We calculated the density, mean nearest-neighbour distance and formation energy of 14 crystals that contain tin with WC, using SIESTA, and collected the results in this table. No calculation is needed for the mean atomic mass, since the formula fixes it.

```
crystal	structure	density (g/cm³)	mean nearest-neighbour distance (Å)	mean atomic mass (u)	formation energy (eV/atom)
Sr2SnO4	Cmce	5.64	2.1686	51.1	-2.5519
In2Pd9Sn	P-3m1	11.38	2.8162	108.8	-0.4671
KLaSn2O6	P4/mmm	6.18	2.2047	51.1	-2.1886
SnGeSiC	R3m	5.12	2.1081	57.9	0.3857
Ag3Sn	P6_3/mmc	9.86	2.9363	110.6	-0.0410
Ge9Sn	R3m	5.20	2.4960	77.2	0.0242
Ge3SnPb2	I-4m2	6.65	2.7180	125.2	0.2028
BaSn2PbO6	P4/mmm	7.99	2.2315	67.8	-1.9259
Si3Sn	P3m1	3.56	2.4308	50.7	0.1422
Cu7Ag2Sn2Sb	P3m1	9.27	2.6421	85.0	0.1095
Ni8Si6GeSn	Amm2	7.02	2.3379	51.8	-0.3847
Mg2GeSnO6	C2/m	5.42	2.0034	33.6	-2.0206
Sn2SeS3	R-3m	4.71	2.6203	68.8	-0.4865
ZrSnPb2O6	P4/mmm	8.53	2.2228	72.0	-2.0688
```

Crystals with a larger mean nearest-neighbour distance tend to have a higher mean atomic mass as well. Not every pair fits. The mean nearest-neighbour distance of Si3Sn is larger than that of SnGeSiC (2.4308 Å against 2.1081 Å), and still the mean atomic mass of Si3Sn is lower (50.7 u against 57.9 u). At 2.9363 Å, the mean nearest-neighbour distance of Ag3Sn is the largest mean nearest-neighbour distance here. The smallest mean nearest-neighbour distance is that of Mg2GeSnO6, at 2.0034 Å.